Crystals of space group Cmmm that contain chlorine and their volume per atom, density and minimum direct gap

The table lists the volume per atom, density and minimum direct gap of 8 crystals of space group Cmmm that contain chlorine. All values were calculated with PBEsol in Quantum ESPRESSO 7.5.

\begin{tabular}{lrrr}
\hline
crystal & volume per atom (Å³) & density (g/cm³) & minimum direct gap (eV) \\
\hline
InTl2Cl3 & 26.47 & 6.6 & 1.32 \\
TlBiCl4 & 34.46 & 4.5 & 1.56 \\
Ba2Cl2O & 27.18 & 4.4 & 3.18 \\
Cs2Pb2BrCl5 & 36.46 & 4.3 & 1.90 \\
Sr2Cl2O & 23.22 & 3.7 & 3.79 \\
GaCuCl4 & 20.47 & 3.7 & 0.18 \\
KAl2TlCl8 & 25.46 & 3.2 & 3.72 \\
Ca2Cl2O & 20.16 & 2.8 & 3.87 \\
\hline
\end{tabular}

The density ranges from 2.8 g/cm³ for Ca2Cl2O to 6.6 g/cm³ for InTl2Cl3. In most cases a larger volume per atom goes with a higher density. This is a tendency, not a law. Compare Cs2Pb2BrCl5 and InTl2Cl3. The volume per atom of Cs2Pb2BrCl5 is larger: 36.46 Å³ against 26.47 Å³. But its density is lower: 4.3 g/cm³ against 6.6 g/cm³. The rule is simple. Divide the mean atomic mass in u by the volume per atom in Å³. Then multiply by 1.6605. The result is the density in g/cm³.